For 14 crystals that contain titanium, the densities of states near the Fermi level were calculated with rev-vdW-DF2 using CP2K, and the table gives the results. Structures come from a prior relaxation with PBE. The mean atomic mass column is derived from each formula rather than computed.

| crystal | structure | mean atomic mass (u) | DOS within 0.2 eV of the Fermi level (states/eV per atom) |
|---|---|---|---|
| TiSi2 | Cmcm | 34.68 | 0.27 |
| TiSi | Pnma | 37.98 | 0.31 |
| TiAl6Mo | C2/m | 38.21 | 0.24 |
| Sr2TiNbO6 | P4/mmm | 41.20 | 0.20 |
| TiNbSi4 | F222 | 42.19 | 0.26 |
| TiNb2CN2 | I4mm | 45.62 | 0.41 |
| Ti2Mo2CN | Pm | 52.28 | 0.59 |
| Ti2SiGe3 | C2 | 56.95 | 0.37 |
| HfTi3Si3Ge | Pm | 59.87 | 0.31 |
| HfTiN2 | P4/nmm | 63.59 | 0.40 |
| Hf2Ti2CN | Pm | 79.79 | 0.56 |
| Ti3Pt | Pm-3n | 84.67 | 1.23 |
| TiW2 | Cmmm | 138.52 | 0.97 |
| TiPt8 | I4/mmm | 178.72 | 0.95 |

The density of states near the Fermi level and the mean atomic mass mostly rise together across the table. Compare TiSi2 with Sr2TiNbO6: the density of states near the Fermi level is 0.27 states/eV per atom against 0.20 states/eV per atom, while the mean atomic mass is 34.68 u against 41.20 u, so TiSi2 has the lower mean atomic mass despite the higher density of states near the Fermi level. TiNb2CN2 is a further exception. Its density of states near the Fermi level is higher than that of HfTi3Si3Ge (0.41 states/eV per atom against 0.31 states/eV per atom), yet its mean atomic mass is lower than that of HfTi3Si3Ge (45.62 u against 59.87 u). Split by whether they contain silicon, the crystals differ in mean density of states near the Fermi level: 0.30 states/eV per atom for those 5, 0.62 states/eV per atom for the others.